### Exercise: density of states near the Fermi level and mean nearest-neighbour distance for crystals that contain platinum

This exercise uses 13 crystals that contain platinum. Their density of states near the Fermi level and mean nearest-neighbour distance come from calculations with r2SCAN in the unnamed plane-wave code.

| crystal | DOS within 0.2 eV of the Fermi level (states/eV per atom) | mean nearest-neighbour distance (Å) |
|---|---|---|
| Cu2AgPt (I4/mmm) | 0.3 | 2.6363 |
| NiPdPt2Si4 (Pm) | 0.3 | 2.3724 |
| PtTeSe (P3m1) | 0.3 | 2.6084 |
| PaPt3 (P6_3/mmc) | 0.4 | 2.8401 |
| Zr3Al3Cu2Pt (P-62m) | 0.5 | 2.6151 |
| LaAl3Pt (I4mm) | 0.5 | 2.6312 |
| NaPt4Sb2 (R-3m) | 0.5 | 2.7034 |
| Pt3Mo (I4/mmm) | 0.7 | 2.7436 |
| CoPt (WC type) | 0.9 | 2.6318 |
| PtRu3 (Cu3Au type) | 1.0 | 2.6992 |
| V8Pt (I4/mmm) | 1.0 | 2.5530 |
| TaPtMo2 (P4_2/mmc) | 1.1 | 2.5849 |
| DyPt2Si2 (P4/nmm) | 1.5 | 2.5707 |

Of all the crystals, PaPt3 has the largest mean nearest-neighbour distance. It is 2.8401 Å. At the other end stands NiPdPt2Si4, with 2.3724 Å. The mean nearest-neighbour distance and the density of states near the Fermi level show no clear relation in this table. Compare Cu2AgPt with CoPt. The mean nearest-neighbour distance is almost equal, 2.6363 Å and 2.6318 Å. But the density of states near the Fermi level is 0.3 states/eV per atom for Cu2AgPt and 0.9 states/eV per atom for CoPt.